We calculated the volume per atom, effective hole mass and density of 15 crystals that contain arsenic with r2SCAN, using VASP 6.6.1, and collected the results in the table below. The mean atomic mass was not a result of the calculations but followed from the chemical formula.

```
crystal,structure,mean atomic mass (u),volume per atom (Å³),hole mass (mₑ),density (g/cm³)
Al2AsP,Cm,39.96,21.6,0.32,3.07
CaMg2As2,P-3m1,47.71,23.3,0.29,3.40
Al2BAs3,P3m1,48.26,19.9,0.24,4.03
Al3Ga2As3P2,R3m,50.71,21.8,0.25,3.86
CsMg4As2P,P4/mmm,51.37,26.3,1.00,3.24
AlGa3InAsP4,Cm,54.98,21.7,0.25,4.20
Al4GaAs5,Cm,55.23,22.8,0.24,4.01
Zr7As4O8,P-1,56.12,16.8,0.76,5.55
K2SnBiAsS6,P3,61.20,27.1,1.07,3.75
TaPbAsO6,P312,62.12,13.6,0.62,7.58
Ga3In3AsP5,P3m1,65.29,23.4,0.19,4.64
Cd2Ge2AsP3,C2,67.24,23.1,0.16,4.83
Ga5InAs5P,P1,72.42,23.2,0.13,5.19
Ga6Cu2AsP3Te4,Fmm2,76.48,23.9,0.19,5.31
YGaAs2,P-4m2,77.12,28.2,0.64,4.54
```

- The density ranged from 3.07 g/cm³ for Al2AsP to 7.58 g/cm³ for TaPbAsO6.
- The density tended to rise with the mean atomic mass.
- One deviation concerned YGaAs2 and Zr7As4O8. Although YGaAs2 had the higher mean atomic mass, with 77.12 u against 56.12 u, its density (4.54 g/cm³) was lower than that of Zr7As4O8 (5.55 g/cm³).
- YGaAs2 had heavier atoms than Zr7As4O8 but was nevertheless less dense. The reason was the volume per atom, which was 28.2 Å³ for YGaAs2 and 16.8 Å³ for Zr7As4O8. Density being mean atomic mass over volume per atom, the larger volume outweighed the heavier atoms.
- A close match in mean atomic mass between K2SnBiAsS6 (61.20 u) and TaPbAsO6 (62.12 u) was not reflected in the density, which was 3.75 g/cm³ and 7.58 g/cm³, respectively.